## Calculated work function and density of states near the Fermi level across films with (010) faces

Calculations with RPBE in VASP supply the work function and density of states near the Fermi level of 9 films with (010) faces, which the following table sets side by side. A prior relaxation with PBEsol fixes the crystal structures used here.

```
crystal        crystal structure                    film  work function (eV)  DOS within 0.2 eV of the Fermi level (states/eV per atom)
IrTe2(010)                  C2/m                   4.0 Å                4.25                                                       0.63
NbVS4(010)                  Cmmm                  16.6 Å                5.30                                                       0.62
Nb2AsP(010)                 Imm2                   6.8 Å                4.46                                                       0.59
Ti2SiC(010)               Pmc2_1                  14.1 Å                4.13                                                       0.51
TiNbSi4(010)                Amm2                   7.0 Å                4.44                                                       0.50
Al2InCu2(010)                  –  9 Å, In at the surface                3.82                                                       0.36
Al2Cu2Sn(010)                  –  9 Å, Sn at the surface                4.04                                                       0.36
Al3Cu2(010)                    –  9 Å, Al at the surface                4.06                                                       0.36
CoNiSiGe(010)             Pmc2_1                  11.6 Å                4.12                                                       0.36
```

Crystals with a larger work function mostly have a higher density of states near the Fermi level as well. The trend does not hold for Nb2AsP(010) and IrTe2(010). The work function of Nb2AsP(010) (4.46 eV) exceeds that of IrTe2(010) (4.25 eV), while the density of states near the Fermi level of Nb2AsP(010) (0.59 states/eV per atom) is lower than the 0.63 states/eV per atom of IrTe2(010). Among the crystals, 3 contain copper. Their mean density of states near the Fermi level is 0.36 states/eV per atom, against 0.54 states/eV per atom for all the others. The work function barely separates Ti2SiC(010) (4.13 eV) from CoNiSiGe(010) (4.12 eV). The density of states near the Fermi level does, with 0.51 states/eV per atom against 0.36 states/eV per atom.